**Calculated values of mean nearest-neighbour distance and surface energy: films that contain boron**

This entry collects mean nearest-neighbour distance and surface energy for 9 films that contain boron. The values come from PET-OMAD-S calculations carried out in UPET 0.3.1.

```
crystal,crystal structure,film,mean nearest-neighbour distance (Å),surface energy (J/m²)
BSb(110),zinc blende,5.5 Å,2.217,1.274
Ta2Nb2BC(10-10),P-3m1,10.8 Å,2.178,3.120
Al2BP3(100),I-4m2,7.2 Å,2.153,1.009
RhB(10-10),NiAs type,11.6 Å,2.062,2.684
B2SbAs(11-20),R3m,5.3 Å,2.013,1.273
AlB2AsP2(11-20),P3m1,3.5 Å,1.961,0.854
GaBSbN(11-20),P3m1,3.4 Å,1.728,0.193
ScBN2(001),C2/m,4.9 Å,1.658,0.545
AlBN2(11-20),P3m1,5.7 Å,1.545,0.792
```

In terms of surface energy, Ta2Nb2BC(10-10) comes top with 3.120 J/m² and GaBSbN(11-20) bottom with 0.193 J/m². There is a broad tendency for the surface energy and the mean nearest-neighbour distance to rise together, with some exceptions.

The tendency does not hold for AlBN2(11-20) and GaBSbN(11-20). Although AlBN2(11-20) has a higher surface energy (0.792 J/m², against 0.193 J/m² for GaBSbN(11-20)), its mean nearest-neighbour distance of 1.545 Å is smaller than the 1.728 Å of GaBSbN(11-20). Crystals that contain nitrogen, of which there are 3, have a mean surface energy of 0.510 J/m². The rest average 1.702 J/m².